Here are 17 point defects in crystals that contain silicon. The density of states near the Fermi level, distance to the site's neighbours and change in volume per atom in each row come from HSE06 calculations run in the unnamed plane-wave code.

| crystal | crystal structure | defect | DOS within 0.4 eV of the Fermi level (states/eV per atom) | mean distance to neighbours (Å) | change in volume (%) |
|---|---|---|---|---|---|
| PtSi | Pnma | Re-doped, cell of 32 atoms | 0.191 | 2.638 | -0.38 |
| Pt2Si | I4/mmm | Sn-doped, cell of 24 atoms | 0.268 | 2.764 | 2.61 |
| Zr5Si3 | P6_3/mcm | Al-doped, cell of 48 atoms | 0.371 | 2.944 | 0.53 |
| Mo5Si3 | I4/mcm | 10% V | 0.425 | 2.484 | -1.25 |
| NiSi2 | fluorite | Bi-doped, cell of 48 atoms | 0.248 | 2.727 | 5.74 |
| ZrNi2Si2 | I4/mmm | 5.56% Ga | 0.395 | 2.336 | 0.52 |
| BaSi2 | CdI2 type | 16.7% Sc | 0.208 | 3.035 | -5.44 |
| TiSi2 | Fddd | 6.25% Mg | 0.256 | 2.764 | 0.83 |
| WSi2 | I4/mmm | Sc-doped, cell of 27 atoms | 0.148 | 2.664 | 1.81 |
| MoSi2 | I4/mmm | W-doped, cell of 27 atoms | 0.058 | 2.603 | 0.11 |
| Co3Si | P6_3/mmc | Sb-doped, cell of 24 atoms | 0.510 | 2.509 | 3.37 |
| YSi2 | I4_1/amd | Sb-doped, cell of 54 atoms | 0.326 | 2.654 | 1.99 |
| Ni2Si3 | P6_3/mmc | Al-doped, cell of 30 atoms | 0.218 | 2.505 | 2.37 |
| Cr3Si | Pm-3n | Cu-doped, cell of 32 atoms | 0.495 | 2.606 | 0.64 |
| Ta2Si | I4/mcm | Pb-doped, cell of 24 atoms | 0.419 | 3.069 | 1.53 |
| V3Si | Pm-3n | Ga-doped, cell of 32 atoms | 0.805 | 2.689 | 0.74 |
| Si4GeC2 | R3m | As-doped, cell of 42 atoms | 0.143 | 2.310 | 0.20 |

The change in volume per atom ranges from -5.44 % for BaSi2 with 16.7% Sc up to 5.74 % for Bi-doped NiSi2. In this table the density of states near the Fermi level and the change in volume per atom show no clear relation. Mean change in volume per atom: 2.88 % for the 3 crystals that contain nickel, 0.52 % for all others.